Formation energy, lattice parameter c, lattice parameter b and mean nearest-neighbour distance of crystals of space group P2/m that contain carbon

Below are formation energy, lattice parameter c, lattice parameter b and mean nearest-neighbour distance of 7 crystals of space group P2/m that contain carbon. All values were calculated with LDA in VASP.

```
crystal    formation energy (eV/atom)  c (Å)  b (Å)  mean nearest-neighbour distance (Å)
ReMoTe2C2                       0.837   6.18   3.15                               2.2374
ReMoSe2C2                       0.655   5.89   3.07                               2.1725
ReMoC2S2                        0.466   5.70   3.02                               2.1303
NbCrC                          -0.292   5.06   2.96                               2.0000
NbVC                           -0.503   5.09   3.02                               2.0459
ZrNbC                          -0.574   5.47   3.22                               2.1800
TaNbC                          -0.584   5.35   3.09                               2.1690
```

On the whole, formation energy follows lattice parameter c: the larger the lattice parameter c, the higher the formation energy, with exceptions. Compare ZrNbC and NbCrC. ZrNbC has a larger lattice parameter c (5.47 Å vs 5.06 Å), but its formation energy is lower: -0.574 eV/atom vs -0.292 eV/atom. Formation energy averages 0.653 eV/atom over the 3 crystals that contain rhenium and -0.488 eV/atom over the remaining ones.